# Computed birefringence, elastic constant C44 and refractive index across crystals of space group P3_221

None of the values below were measured. The birefringence, elastic constant C44 and refractive index of these 6 crystals of space group P3_221 were calculated with PBEsol in VASP 6.6.1.

| crystal | birefringence, extraordinary less ordinary index | C44 (GPa) | long-wavelength refractive index |
|---|---|---|---|
| GeO2 | 0.0327 | 31.7 | 1.8 |
| AlNO4 | 0.0291 | 40.9 | 1.7 |
| SiS2 | 0.1651 | 26.6 | 2.5 |
| AlAsO4 | 0.0163 | 31.7 | 1.7 |
| SiO2 | 0.0098 | 52.5 | 1.6 |
| S | 0.8541 | 7.3 | 2.4 |

SiO2 tops the list for elastic constant C44 with 52.5 GPa, while S comes last with 7.3 GPa. By and large, the higher the elastic constant C44, the lower the birefringence. AlNO4 and AlAsO4 go against this tendency. AlNO4 has the higher elastic constant C44 (40.9 GPa against 31.7 GPa), yet its birefringence is higher than that of AlAsO4: 0.0291 compared with 0.0163.